**Defect formation energy and maximum gap near the Fermi level of point defects in crystals that contain oxygen**

The defect formation energy and maximum gap near the Fermi level of 11 point defects in crystals that contain oxygen are tabulated below. I obtained them from calculations with r2SCAN, carried out in the unnamed plane-wave code.

| crystal | crystal structure | defect | defect formation energy (eV) | max. gap near the Fermi level (eV) |
|---|---|---|---|---|
| GeSnO4 | P2/c | O vacancy (next to 2 Ge and 1 Sn), cell of 23 atoms | 4.176 | 1.98 |
| ScTaO4 | P2/c | O vacancy (next to 2 Sc and 1 Ta), cell of 23 atoms | 7.118 | 3.05 |
| ZnAlInO4 | R3m | In-on-Al antisite, cell of 49 atoms | 3.924 | 2.27 |
| ZrTi3O8 | Pm | O vacancy (site 8 of 8), cell of 23 atoms | 5.532 | 3.00 |
| Li6BrClO2 | P4/mmm | Br-on-Cl antisite, cell of 40 atoms | 0.570 | 5.26 |
| LiNbO3 | R3c | Nb-on-Li antisite, cell of 40 atoms | 2.450 | 2.69 |
| Al2O3 | R-3c | O interstitial, cell of 41 atoms | 9.514 | 5.77 |
| MgZn2O3 | P6_3mc | Zn-on-Mg antisite, cell of 48 atoms | 2.442 | 1.81 |
| SnO2 | P4_2/nmc | F interstitial, cell of 25 atoms | 1.334 | 1.40 |
| Cd2SnO4 | Pbam | Cd interstitial, cell of 29 atoms | 4.445 | 0.64 |
| SrSO3 | P2_1/m | O vacancy (site 1 of 2), cell of 29 atoms | 3.708 | 3.28 |

Within this table, the defect formation energy does not follow the maximum gap near the Fermi level in either direction. The defect energies apply to neutral defects and to atoms exchanged with the pure elements.